Maximum zone-centre phonon frequency without LO shift, Poisson's ratio and bulk modulus of crystals of three elements

This table covers 12 crystals of three elements. Its columns give the maximum zone-centre phonon frequency without LO shift, Poisson's ratio and bulk modulus, computed with PBE using SIESTA 5.4.2. The mean atomic mass is given by the composition. The calculations do not produce it.

```
crystal,structure,"max. phonon at Γ, no LO shift (cm⁻¹)",Poisson's ratio,mean atomic mass (u),bulk modulus (GPa)
Rb2MoO4,spinel,864.3,0.29,47,37
AlIn2As3,I-4m2,337.6,0.27,80,54
LiNbO3,R3c,855.0,0.32,30,103
ZnAlCo,half-Heusler,290.8,0.39,50,115
MgZnO2,P3m1,583.6,0.36,30,121
MgHfO3,R32,675.0,0.29,50,148
HfPtSi,half-Heusler,266.6,0.32,134,168
MgZnO2,R-3m,526.8,0.26,30,174
ScInN2,R-3m,558.7,0.26,47,176
MgGeN2,R-3m,641.0,0.18,31,177
GaAlN2,P-4m2,675.1,0.25,31,177
TaNbN2,P-6,667.7,0.25,75,294
```

The Poisson's ratio and the bulk modulus tend to go opposite ways. A higher Poisson's ratio usually comes with a lower bulk modulus. There can be exceptions. Not every pair follows this. For MgZnO2 (P3m1), the Poisson's ratio is 0.36, above the 0.29 of Rb2MoO4. But the bulk modulus of MgZnO2 (P3m1) is 121 GPa, which is higher than the 37 GPa of Rb2MoO4. The same thing happens with HfPtSi and AlIn2As3. HfPtSi has a Poisson's ratio of 0.32, and AlIn2As3 has 0.27. That gives HfPtSi the higher Poisson's ratio. But in bulk modulus it is 168 GPa against 54 GPa, so HfPtSi's bulk modulus is higher. In the table, ZnAlCo has the highest Poisson's ratio. That value is 0.39. At the other end sits MgGeN2, with 0.18. Group the crystals. The 4 that contain nitrogen have a mean Poisson's ratio of 0.23. The remaining ones have a mean of 0.31.